For 10 crystals of space group P-3m1 that contain carbon, the density, density of states near the Fermi level and mean nearest-neighbour distance given below were obtained from r2SCAN calculations carried out in VASP. The mean atomic mass is included for reference. It is derived from the formula rather than from the calculations.

```
crystal   density (g/cm³)  DOS within 0.2 eV of the Fermi level (states/eV per atom)  mean atomic mass (u)  mean nearest-neighbour distance (Å)
Hf2CN              13.236                                                        0.3                 95.75                                2.284
ZrHf2CN2           11.255                                                        0.3                 81.37                                2.287
TaVC               10.877                                                        0.3                 81.30                                2.113
TaCrAlC             8.903                                                        0.4                 67.98                                2.217
Lu2MgC2             8.749                                                        0.0                 79.65                                2.445
GePbC               7.916                                                        0.1                 97.28                                2.091
GaMo4P2C            7.792                                                        0.6                 65.94                                2.328
Zr2CN               6.869                                                        0.3                 52.12                                2.303
Ti2CN               5.101                                                        0.4                 30.44                                2.144
BaAl2C2             4.687                                                        0.2                 43.06                                2.282
```

Hf2CN and BaAl2C2 mark the two ends of the density range, at 13.236 g/cm³ and 4.687 g/cm³ respectively. A higher density is, for most entries, accompanied by a higher mean atomic mass. One exception concerns TaVC and GePbC. The density is higher for TaVC (10.877 g/cm³) than for GePbC (7.916 g/cm³), whereas the mean atomic mass is lower for TaVC (81.30 u) than for GePbC (97.28 u). The volume per atom is 20.4 Å³ for GePbC and 12.4 Å³ for TaVC. This difference is sufficient to make GePbC the less dense crystal even though its atoms are heavier, as density is the ratio of mean atomic mass to volume per atom.